Below are 9 films that contain magnesium with their band gap, ionisation energy and electron affinity. The values were calculated with PBE+D3(BJ), using Quantum ESPRESSO. The structures used here were relaxed beforehand with PBE.

| crystal | crystal structure | film | band gap (eV) | ionisation energy (eV) | electron affinity (eV) |
|---|---|---|---|---|---|
| MgO(001) | rock salt | 17.0 Å | 3.65 | 5.242 | 1.587 |
| Mg2SO(110) | P4/mmm | 19.4 Å | 3.06 | 5.554 | 2.492 |
| MgZn4S5(11-20) | – | 8 Å, S at the surface | 2.65 | 6.182 | 3.532 |
| MgTe(10-10) | – | 12 Å, Te at the surface | 2.43 | 5.810 | 3.381 |
| Mg3Te2Se(10-10) | – | 12 Å, Se at the surface | 2.36 | 5.824 | 3.467 |
| Mg3Te2S(10-10) | – | 12 Å, S at the surface | 2.31 | 5.681 | 3.376 |
| Mg2Zn8Te5S5(11-20) | – | 8 Å, Te at the surface | 2.27 | 5.605 | 3.332 |
| MgZnO2(11-20) | P3m1 | 4.9 Å | 2.21 | 5.709 | 3.495 |
| MgSiN2(11-20) | R3m | 9.3 Å | 1.59 | 4.763 | 3.177 |

MgZn4S5(11-20) has the highest ionisation energy in the table (6.182 eV). The lowest ionisation energy belongs to MgSiN2(11-20) (4.763 eV). As a tendency, a larger electron affinity goes with a higher ionisation energy.

MgZnO2(11-20) and MgTe(10-10) go against this. The electron affinity of MgZnO2(11-20) is larger (3.495 eV against 3.381 eV), but its ionisation energy is lower (5.709 eV against 5.810 eV). Split the table by whether the crystals contain zinc: the 3 that do average 5.832 eV in ionisation energy, the others 5.479 eV.